**Calculated volume per atom, density and formation energy of crystals that contain platinum**

The following table gives volume per atom, density and formation energy for each of 17 crystals that contain platinum, as calculated at the PBE level in CP2K.

```
crystal	structure	volume per atom (Å³)	density (g/cm³)	formation energy (eV/atom)
BaSrPt2AsP	P-3m1	24.75	8.1	-1.006
Ga4Pt	I4/mmm	19.42	8.1	-0.305
Ga2Cd3Pt3	Pmm2	18.84	11.7	-0.222
ScTaZnPt	P4mm	17.37	11.6	-0.451
PdPt2Si	P2_1/m	16.51	13.2	-0.369
PtSi	rock salt	16.12	11.5	-0.286
PtIrSiGe	Pmn2_1	15.64	13.0	-0.528
Ti3Pt3Si2Ge	P-62m	15.46	10.2	-0.884
Al4Pt3Ir	Pm	15.41	11.9	-0.856
NiPt3Si4	Pm	14.59	10.8	-0.624
CoPt3Si4	P2_1/m	14.42	10.9	-0.634
CuPt	R-3m	14.09	15.2	-0.154
Al2NiPt	Pmn2_1	14.08	9.1	-0.749
Al4NiPtIrRu	Pmmm	13.46	10.1	-0.818
Zn4Ni3Pt	R3	13.33	9.9	-0.208
Ni3PtSi4	P4mm	12.62	7.9	-0.423
VCo2PtSi2	P2_1/m	12.33	9.4	-0.511
```

Among these crystals, BaSrPt2AsP has the largest volume per atom (24.75 Å³), while VCo2PtSi2 has the smallest (12.33 Å³). The volume per atom does not follow the density in any evident way for this set of crystals. Mean atomic mass divided by volume per atom gives the density. When these are expressed in u and Å³, the result times 1.6605 is the density in g/cm³. Averaged over the 5 crystals that contain nickel, the volume per atom is 13.62 Å³. For the remaining crystals the average is 16.70 Å³.

These calculations say nothing about whether all of the crystals can be made, and some of them have so far been described only on paper.